# The maximum zone-centre phonon frequency without LO shift, density of states near the Fermi level, volume per atom and bulk modulus of crystals of space group P4/mmm

The following table summarises the maximum zone-centre phonon frequency without LO shift, density of states near the Fermi level, volume per atom and bulk modulus obtained so far for 12 crystals of space group P4/mmm. Every value comes from a calculation with PBE, run in the unnamed code.

| crystal | max. phonon at Γ, no LO shift (cm⁻¹) | DOS within 0.2 eV of the Fermi level (states/eV per atom) | volume per atom (Å³) | bulk modulus (GPa) |
|---|---|---|---|---|
| BaSrNb2O6 | 633.4 | 0.26 | 13.7 | 171.8 |
| KLaNb2O6 | 656.0 | 0.30 | 13.3 | 177.7 |
| Ni2AuSn | 200.8 | 0.63 | 15.0 | 146.8 |
| Fe2CoPd | 252.1 | 0.69 | 12.7 | 173.8 |
| HfNbC2 | 610.3 | 0.30 | 11.9 | 266.7 |
| La2TlCdAg4 | 129.7 | 0.72 | 24.2 | 59.4 |
| LaPd2As2 | 195.8 | 0.39 | 20.2 | 93.4 |
| Ti2MnRu | 336.1 | 0.63 | 14.0 | 190.3 |
| Pd2SiGe | 174.9 | 0.43 | 15.1 | 137.6 |
| BaSc4Si3 | 331.2 | 0.75 | 23.8 | 59.4 |
| Ti2MnFe | 340.9 | 0.62 | 13.1 | 180.8 |
| LaZnPt2 | 161.9 | 0.40 | 19.6 | 105.9 |

As the bulk modulus becomes higher, the volume per atom generally becomes smaller, though a few crystals may depart from this pattern. Against this trend, Ti2MnRu combines a higher bulk modulus than Fe2CoPd (190.3 GPa versus 173.8 GPa) with a volume per atom that is larger (14.0 Å³ versus 12.7 Å³).